### Band gap, density and mean nearest-neighbour distance across crystals of space group P2_1/m that contain sulfur

The table lists the band gap, density and mean nearest-neighbour distance of 9 crystals of space group P2_1/m that contain sulfur, all calculated with PBEsol in Quantum ESPRESSO.

| crystal | band gap (eV) | density (g/cm³) | mean nearest-neighbour distance (Å) |
|---|---|---|---|
| SrSO3 | 4.3 | 4.0 | 1.7538 |
| NaHS | 3.1 | 1.9 | 1.7752 |
| KHS | 3.2 | 1.8 | 1.8741 |
| BaCSNCl | 3.9 | 3.4 | 1.9923 |
| BaCSIN | 3.3 | 4.1 | 2.0657 |
| TiMoS3 | 0.0 | 4.9 | 2.3808 |
| Mo2SbS2 | 0.0 | 6.8 | 2.4420 |
| ZrTiS4 | 0.4 | 4.0 | 2.4650 |
| HfTiS4 | 0.5 | 5.4 | 2.4656 |

In most pairs of crystals, the one with the larger mean nearest-neighbour distance has the smaller band gap. HfTiS4 and TiMoS3 go against this tendency. HfTiS4 has the larger mean nearest-neighbour distance (2.4656 Å against 2.3808 Å), yet its band gap, 0.5 eV, is larger than that of TiMoS3, 0.0 eV. Averaged over the 3 crystals that contain titanium, the band gap is 0.3 eV. The remaining crystals average 3.0 eV.